**Point defects in crystals that contain aluminium: outward shift of the neighbours and maximum shift of a host atom**

This memo reports outward shift of the neighbours and maximum shift of a host atom for 9 point defects in crystals that contain aluminium. All values come from EAM calculations in LAMMPS.

| crystal | crystal structure | defect | mean outward shift of neighbours (Å) | max. shift of a host atom (Å) |
|---|---|---|---|---|
| Al2Cu | antifluorite | Cu vacancy, cell of 47 atoms | -0.09 | 0.09 |
| AlAg | P4/mmm | Ag vacancy (next to 8 Ag and 4 Al), cell of 23 atoms | -0.05 | 0.10 |
| AlNi | R-3m | Ni-on-Al antisite, +1.6% biaxial strain in the (0001) plane, cell of 32 atoms | -0.04 | 0.09 |
| Al3Cu | C2/m | Cu-on-Al antisite (next to 9 Al and 3 Cu), cell of 48 atoms | -0.04 | 0.11 |
| Al | hcp | Al vacancy, cell of 35 atoms | -0.04 | 0.04 |
| AlCo | P4/mmm | Co vacancy, −0.5% biaxial strain in the (001) plane, cell of 31 atoms | -0.03 | 0.04 |
| TiAl | P4/mmm | Ti vacancy, cell of 31 atoms | -0.02 | 0.05 |
| AlCu3 | Cu3Au type | Cu-on-Al antisite, cell of 32 atoms | -0.02 | 0.02 |
| Al3Ag | Cmmm | Al-on-Ag antisite, cell of 32 atoms | -0.01 | 0.01 |

A larger outward shift of the neighbours usually goes with a smaller maximum shift of a host atom in this set. The Cu-on-Al antisite in Al3Cu and the Cu vacancy in Al2Cu go the other way. The Cu-on-Al antisite in Al3Cu has the larger outward shift of the neighbours, -0.04 Å against -0.09 Å, and still its maximum shift of a host atom is larger, 0.11 Å against 0.09 Å.